# Crystals of two elements: mean nearest-neighbour distance and bulk modulus

We ran MEAM calculations in LAMMPS 22 Jul 2025 for 14 crystals of two elements, and the table gives their mean nearest-neighbour distance and bulk modulus. The mean atomic mass is not a result of the calculations. It follows directly from the formula.

| crystal | mean nearest-neighbour distance (Å) | mean atomic mass (u) | bulk modulus (GPa) |
|---|---|---|---|
| NiPd (P4/nmm) | 2.5621 | 82.56 | 188 |
| Ni6Pt (C2/m) | 2.4905 | 78.18 | 198 |
| Co7Ni (Pmm2) | 2.4948 | 58.90 | 202 |
| CoCu3 (C2/c) | 2.5369 | 62.39 | 158 |
| AlPt (R-3m) | 2.5942 | 111.03 | 213 |
| Ni4Pd (R-3m) | 2.5085 | 68.24 | 187 |
| MnCo3 (Pmm2) | 2.5003 | 57.93 | 188 |
| MnCo3 (Cmmm) | 2.4305 | 57.93 | 185 |
| Fe4Ni (C2/m) | 2.4629 | 56.41 | 175 |
| FeCo (CsCl type) | 2.4757 | 57.39 | 215 |
| CoCu (Imma) | 2.5351 | 61.24 | 180 |
| NiPd3 (Cu3Au type) | 2.7045 | 94.49 | 191 |
| FeCo4 (Immm) | 2.4676 | 58.32 | 198 |
| CoCu (P-6m2) | 2.5030 | 61.24 | 178 |

The highest bulk modulus in the table belongs to FeCo, at 215 GPa. At the other end is CoCu3, with 158 GPa. The bulk moduli do not follow the mean atomic masses in any recognisable pattern. A close match in mean atomic mass does not mean a close bulk modulus: Fe4Ni (56.41 u, 175 GPa) and FeCo (57.39 u, 215 GPa) show this.